Defect formation energy and density of states near the Fermi level of point defects in crystals that contain niobium

The table lists the defect formation energy and density of states near the Fermi level of 11 point defects in crystals that contain niobium, calculated with PBEsol in Quantum ESPRESSO.

```
crystal    crystal structure                                                             defect  defect formation energy (eV)  DOS within 0.4 eV of the Fermi level (states/eV per atom)
Ta2NbVC4                Pmm2                   Nb-on-C antisite (site 4 of 4), cell of 32 atoms                          4.82                                                       0.39
Ta5NbN6                  P-6                         Ta vacancy (site 3 of 4), cell of 35 atoms                          4.22                                                       0.20
Nb4VSe8             P6_3/mmc                         Se vacancy (3-fold site), cell of 25 atoms                          3.38                                                       0.46
Nb2AlC              P6_3/mmc                                  Nb interstitial, cell of 33 atoms                          3.20                                                       0.40
Nb3CN2                 P-6m2                                  C-on-N antisite, cell of 24 atoms                          2.31                                                       0.44
Ta2NbSi6                C222  Ta-on-Si antisite (next to 3 Nb, 9 Si and 2 Ta), cell of 36 atoms                          2.28                                                       0.33
Hf2NbMoN4              P-6m2                                Mo-on-Hf antisite, cell of 32 atoms                          2.10                                                       0.40
Nb3MoN4                P-6m2                  Mo-on-Nb antisite (site 2 of 2), cell of 32 atoms                          1.87                                                       0.38
NbCo2            cubic Laves                                Nb-on-Co antisite, cell of 24 atoms                          1.31                                                       1.37
HfTaNbN3              P2_1/m                                       Ta vacancy, cell of 23 atoms                          0.62                                                       0.29
TiNbCN                   R3m                                Ti-on-Nb antisite, cell of 28 atoms                         −1.05                                                       0.34
```

We find no clear pattern between the defect formation energy and the density of states near the Fermi level in these crystals. The defect energies refer to neutral defects, with atoms exchanged with the pure elements.